### Summary of computed maximum shift of a host atom and defect formation energy for magnesium interstitials

We calculated the maximum shift of a host atom and defect formation energy of 10 magnesium interstitials with MACE-MPA-0 as implemented in MACE 0.3.16, and the values are collected in the table.

```
crystal         crystal structure                                                                       defect  max. shift of a host atom (Å)  defect formation energy (eV)
MgZn3O4                      P3m1                                            Mg interstitial, cell of 33 atoms                           0.39                           1.7
MgS                      wurtzite  Mg interstitial, +1.6% biaxial strain in the (0001) plane, cell of 37 atoms                           0.26                           4.5
MgZnO2                       P3m1                                            Mg interstitial, cell of 37 atoms                           0.69                           1.2
MgSi2                        R-3m                                            Mg interstitial, cell of 49 atoms                           0.58                           1.2
MgTiO3                       C2/m                                            Mg interstitial, cell of 31 atoms                           0.68                           0.0
CaMgTe2                      P3m1  Mg interstitial, +1.2% biaxial strain in the (0001) plane, cell of 37 atoms                           0.15                           1.5
Mg14AgSb                    P-6m2                                            Mg interstitial, cell of 33 atoms                           2.24                           1.3
Mg2Zn3CdO6                   P3m1                                            Mg interstitial, cell of 37 atoms                           2.36                          -0.4
MgTe                     wurtzite                                            Mg interstitial, cell of 37 atoms                           0.20                           3.3
Ba4Mg2In2Si3Ge               Fmm2                                            Mg interstitial, cell of 25 atoms                           0.59                           0.7
```

Of the crystals in the table, the Mg interstitial in MgS had the highest defect formation energy (4.5 eV) and the Mg interstitial in Mg2Zn3CdO6 the lowest defect formation energy (-0.4 eV). In most cases, a larger maximum shift of a host atom was accompanied by a lower defect formation energy. Compared with the Mg interstitial in Ba4Mg2In2Si3Ge, the Mg interstitial in Mg14AgSb had a larger maximum shift of a host atom (2.24 Å against 0.59 Å) but a higher defect formation energy (1.3 eV against 0.7 eV), contrary to the trend. The 4 crystals that contain oxygen had a mean defect formation energy of 0.6 eV, compared with 2.1 eV for the remainder. Defect energies were calculated for neutral defects, with atoms exchanged with the pure elements.